## Calculated lattice parameter a and effective electron mass of crystals of space group P3m1 that contain sulfur

The following table covers 12 crystals of space group P3m1 that contain sulfur. The lattice parameter a and effective electron mass given there were calculated in GPAW with PBE.

```
crystal	a (Å)	electron mass (mₑ)
Zn5CdS6	3.8942	0.163
Be3CdSe2S2	3.7136	0.309
MgPb2SeS2	4.1041	0.273
NaLiS2	4.2268	0.429
Zn5SnS6	3.8690	0.923
Zn5HgSe3S3	4.0099	0.100
ZnCdSeS	4.0852	0.098
Zn3CdSe2S2	4.0261	0.116
Al2CS	3.4590	0.387
ZnS	3.8464	0.169
GePb2SeS2	4.1455	0.206
Ba2SO	4.6120	0.405
```

- The effective electron mass is largest for Zn5SnS6 and smallest for ZnCdSeS, at 0.923 mₑ and 0.098 mₑ.
- The effective electron mass does not follow the lattice parameter a in any clear way here.
- For Zn5CdS6 and Zn5SnS6, the lattice parameter a hardly differs (3.8942 Å against 3.8690 Å), while the effective electron mass differs clearly (0.163 mₑ against 0.923 mₑ).
- The 6 crystals that contain selenium have a mean effective electron mass of 0.184 mₑ, the others one of 0.413 mₑ.